Calculations with PBEsol in Quantum ESPRESSO 7.5 were carried out for 8 films with (111) faces. The resulting ionisation energy, band gap and electron affinity are summarized in the table.

| crystal | crystal structure | film | ionisation energy (eV) | band gap (eV) | electron affinity (eV) |
|---|---|---|---|---|---|
| Ge4Cl(111) | – | 13 Å, H-capped, Cl at the surface | 5.86 | 0.19 | 5.67 |
| Ge3Cl(111) | – | 10 Å, H-capped, Cl at the surface | 5.84 | 0.24 | 5.60 |
| Na2PtH6(111) | Fm-3m | 12.5 Å | 5.74 | 3.62 | 2.12 |
| Ag2O(111) | Pn-3m | 8.2 Å | 5.13 | 0.57 | 4.56 |
| Si3H(111) | – | 9 Å, H-capped, H at the surface | 4.81 | 1.01 | 3.80 |
| Li2S(111) | antifluorite | 16.4 Å | 4.62 | 3.42 | 1.20 |
| Ge(111) | diamond | 9.9 Å, H-capped | 4.47 | 0.42 | 4.05 |
| C(111) | diamond | 8.2 Å, H-capped | 3.70 | 2.85 | 0.85 |

The largest band gap in the table is found for Na2PtH6(111) (3.62 eV), and the smallest band gap for Ge4Cl(111) (0.19 eV). An inverse relation between electron affinity and band gap is seen: the crystals with a larger electron affinity mostly show a smaller band gap. The tendency does not hold for Na2PtH6(111) and C(111). With an electron affinity of 2.12 eV, Na2PtH6(111) exceeds C(111) (0.85 eV), but its band gap, 3.62 eV, is larger than that of C(111), 2.85 eV.